Calculations with PBE0@PBE, carried out in GPAW 26.7.0, provide the band gaps of the 7 crystals that contain strontium listed in the table below. Structural relaxation had been carried out beforehand with PBEsol, and the resulting structures were used without further change. Whereas the other quantities were calculated, the mean atomic mass is fixed by the chemical formula.

| crystal | mean atomic mass (u) | band gap (eV) |
|---|---|---|
| Sr2Sn (Pnma) | 98.0 | 0.89 |
| Sr2Ge (Pnma) | 82.6 | 1.40 |
| Sr2Si (Pnma) | 67.8 | 1.40 |
| CsSrCl3 (Cm) | 65.4 | 7.19 |
| SrSnS3 (Pnma) | 60.5 | 2.16 |
| SrF2 (Pnma) | 41.9 | 10.31 |
| SrF2 (fluorite) | 41.9 | 9.93 |

In most cases, a higher mean atomic mass is accompanied by a smaller band gap. The tendency does not hold for CsSrCl3 and SrSnS3. The mean atomic mass is 65.4 u for CsSrCl3 and 60.5 u for SrSnS3, but the band gap of CsSrCl3, 7.19 eV, is larger than the 2.16 eV of SrSnS3. The largest band gap in the table belongs to SrF2 (Pnma), at 10.31 eV, while the smallest is that of Sr2Sn, at 0.89 eV.